This log entry collects the volume per atom and density of 6 crystals of space group I4/mmm, calculated at the PBE level in the unnamed plane-wave code.

```
crystal,volume per atom (Å³),density (g/cm³)
GaGe2,21.6,5.51
BeBr3,28.6,3.61
GeSn2P2,23.4,5.28
Rb3NaO2,28.3,3.04
KCd2,33.7,4.33
Hf2NbF,19.8,9.83
```

There is a general tendency for a larger volume per atom to come with a lower density. An exception is KCd2 against Rb3NaO2. Its volume per atom is larger (33.7 Å³ against 28.3 Å³), yet its density is higher (4.33 g/cm³ against 3.04 g/cm³). Density of KCd2 exceeds that of Rb3NaO2 even with a larger volume per atom, because its atoms weigh more on average, 87.97 u compared with 51.90 u. At the top of the range sits KCd2, with a volume per atom of 33.7 Å³. Hf2NbF is at the bottom with 19.8 Å³.